### Computed formation energy and volume per atom of selected crystals that contain platinum

Table contents: formation energy and volume per atom of 7 crystals that contain platinum, from PBEsol calculations performed with GPAW.

```
crystal	structure	formation energy (eV/atom)	volume per atom (Å³)
PtRu	C2/m	0.0916	14.190
PtAs2	C2/c	-0.3272	19.585
YGaPt	P-62m	-1.1035	19.084
Al4Ni3Pt	Cmmm	-0.7321	12.447
Fe9PtSn2	Cmmm	0.0248	12.923
ScTaZnPt	P4mm	-0.4437	16.721
Fe2PtIr	P4/mmm	-0.1174	13.107
```

The data give no consistent trend linking volume per atom to formation energy. The formation energy of PtRu, 0.0916 eV/atom, is the maximum of the set. The minimum, -1.1035 eV/atom, belongs to YGaPt.